Here we give the density and volume per atom for 10 crystals with the half-Heusler structure. These are calculated values, obtained with TM in VASP. The mean atomic mass column needs no calculation, since it is fixed by the formula of each crystal.

```
crystal,density (g/cm³),volume per atom (Å³),mean atomic mass (u)
CaHF,2.50,13.3,20.0
LiAlC,2.64,9.6,15.3
MgScGa,3.53,21.8,46.3
LiMgSb,4.13,20.5,51.0
LiGaC,4.91,10.0,29.6
LiInC,5.80,12.8,44.6
MgAgSb,6.26,22.5,84.6
MgAuSb,8.56,22.2,114.3
LiTlC,8.81,14.0,74.4
InNiBi,10.02,21.1,127.5
```

Sorting the table by volume per atom shows the mean atomic mass mostly increasing along with it. The trend has exceptions. MgScGa has a larger volume per atom than LiTlC (21.8 Å³ against 14.0 Å³), yet its mean atomic mass, 46.3 u, is lower than that of LiTlC, 74.4 u. Averaged over the 4 crystals that contain carbon, the volume per atom is 11.6 Å³. For the remaining crystals the mean is 20.2 Å³.